VASP was used with r2SCAN to calculate density of states near the Fermi level and formation energy. The calculations cover 7 crystals that contain scandium. The table below gives the results. Unlike the other values, the mean atomic mass requires no calculation. The formula determines it.

```
crystal      structure  DOS within 0.2 eV of the Fermi level (states/eV per atom)  mean atomic mass (u)  formation energy (eV/atom)
Sc2GeTe2Se2       R-3m                                                      0.702                  82.2                      -0.659
ScTaN2        P6_3/mmc                                                      0.016                  63.5                      -1.885
ScAs         NiAs type                                                      0.127                  59.9                      -1.529
Sc6As2S           C2/m                                                      0.894                  50.2                      -1.220
ScP          rock salt                                                      0.103                  38.0                      -1.698
Mg2Sc6O          Fm-3m                                                      0.929                  37.1                      -0.721
Sc2AlP3          P-6m2                                                      0.157                  35.0                      -1.094
```

Of all crystals in the table, Mg2Sc6O has the highest density of states near the Fermi level, with 0.929 states/eV per atom. ScTaN2 has the lowest, with 0.016 states/eV per atom. In this table, a higher density of states near the Fermi level tends to go with a higher formation energy. The tendency has exceptions. The tendency does not hold for every pair. For Sc6As2S, the density of states near the Fermi level is higher than for Sc2GeTe2Se2 (0.894 states/eV per atom and 0.702 states/eV per atom), but the formation energy is lower (-1.220 eV/atom and -0.659 eV/atom).